# Calculated effective hole mass, elastic constant C44, minimum optical phonon frequency and elastic constant C33 of crystals of space group P3m1 that contain selenium

Below are 6 crystals of space group P3m1 that contain selenium with their effective hole mass, elastic constant C44, minimum optical phonon frequency and elastic constant C33. All values are calculated, with r2SCAN+rVV10 in the unnamed code.

```
crystal,hole mass (mₑ),C44 (GPa),min. optical phonon at Γ (cm⁻¹),C33 (GPa)
Al4Se3S,0.535,8.36,21.5,34.4
Zr2SeS3,0.338,10.12,28.0,36.8
Zn2TeSe,0.275,21.62,45.5,116.4
GaIn3Se3S,0.263,9.56,18.7,32.9
In4Se3S,0.250,9.25,18.2,35.1
Ga3InTeSe3,0.243,9.06,17.7,33.9
```

In most pairs of crystals, the one with the higher minimum optical phonon frequency also has the larger effective hole mass. The tendency does not hold for Zn2TeSe and Al4Se3S. The minimum optical phonon frequency of Zn2TeSe is higher (45.5 cm⁻¹ against 21.5 cm⁻¹), but its effective hole mass (0.275 mₑ) is smaller than that of Al4Se3S (0.535 mₑ). I split the table into the 3 crystals that contain indium and the others. The mean effective hole mass is 0.252 mₑ for the first group and 0.383 mₑ for the second. Of the crystals listed, Al4Se3S has the largest effective hole mass (0.535 mₑ) and Ga3InTeSe3 the smallest effective hole mass (0.243 mₑ).